## Electron affinity, ionisation energy and band gap of films with (110) faces

Here are electron affinity, ionisation energy and band gap for 14 films with (110) faces. All values come from r2SCAN calculations run in VASP.

```json
[
  {"crystal": "Li2SiO3(110)", "crystal structure": "Cmc2_1", "film": "9.2 Å", "electron affinity (eV)": 2.1, "ionisation energy (eV)": 7.133, "band gap (eV)": 5.04},
  {"crystal": "SrF2(110)", "crystal structure": "fluorite", "film": "12.2 Å", "electron affinity (eV)": 0.5, "ionisation energy (eV)": 6.819, "band gap (eV)": 6.34},
  {"crystal": "Cd2SeS(110)", "crystal structure": "–", "film": "9 Å, S at the surface", "electron affinity (eV)": 4.4, "ionisation energy (eV)": 6.141, "band gap (eV)": 1.79},
  {"crystal": "ZrSeS(110)", "crystal structure": "Imma", "film": "10.7 Å", "electron affinity (eV)": 5.2, "ionisation energy (eV)": 6.019, "band gap (eV)": 0.87},
  {"crystal": "CdSe(110)", "crystal structure": "zinc blende", "film": "6.5 Å", "electron affinity (eV)": 4.0, "ionisation energy (eV)": 5.882, "band gap (eV)": 1.87},
  {"crystal": "AlN(110)", "crystal structure": "zinc blende", "film": "9.3 Å", "electron affinity (eV)": 2.7, "ionisation energy (eV)": 5.842, "band gap (eV)": 3.15},
  {"crystal": "ZnTe(110)", "crystal structure": "zinc blende", "film": "12.8 Å", "electron affinity (eV)": 3.3, "ionisation energy (eV)": 5.414, "band gap (eV)": 2.15},
  {"crystal": "Al2SbAs(110)", "crystal structure": "–", "film": "9 Å, As at the surface", "electron affinity (eV)": 4.1, "ionisation energy (eV)": 5.232, "band gap (eV)": 1.17},
  {"crystal": "CuInS2(110)", "crystal structure": "I-42d", "film": "9.7 Å", "electron affinity (eV)": 4.3, "ionisation energy (eV)": 5.212, "band gap (eV)": 0.91},
  {"crystal": "CsTlICl(110)", "crystal structure": "P4mm", "film": "10.3 Å", "electron affinity (eV)": 1.9, "ionisation energy (eV)": 5.184, "band gap (eV)": 3.29},
  {"crystal": "SnC(110)", "crystal structure": "zinc blende", "film": "8.9 Å, H-capped", "electron affinity (eV)": 2.6, "ionisation energy (eV)": 4.644, "band gap (eV)": 2.05},
  {"crystal": "Pb2SeS(110)", "crystal structure": "P4/mmm", "film": "9.0 Å", "electron affinity (eV)": 3.5, "ionisation energy (eV)": 4.539, "band gap (eV)": 1.02},
  {"crystal": "YScInN3(110)", "crystal structure": "I4mm", "film": "9.4 Å", "electron affinity (eV)": 2.6, "ionisation energy (eV)": 3.783, "band gap (eV)": 1.21},
  {"crystal": "C(110)", "crystal structure": "diamond", "film": "5.0 Å, H-capped", "electron affinity (eV)": 0.7, "ionisation energy (eV)": 3.529, "band gap (eV)": 2.79}
]
```

The band gap of SrF2(110) is largest in the table at 6.34 eV, while that of ZrSeS(110) is smallest at 0.87 eV. There is a general tendency for a larger electron affinity to come with a smaller band gap. Cd2SeS(110) and Pb2SeS(110) don't fit this. The electron affinity of Cd2SeS(110) is larger (4.4 eV vs. 3.5 eV), but its band gap of 1.79 eV is larger than the 1.02 eV of Pb2SeS(110). Mean band gap: 1.15 eV for the 4 crystals that contain sulfur, 2.91 eV for all others.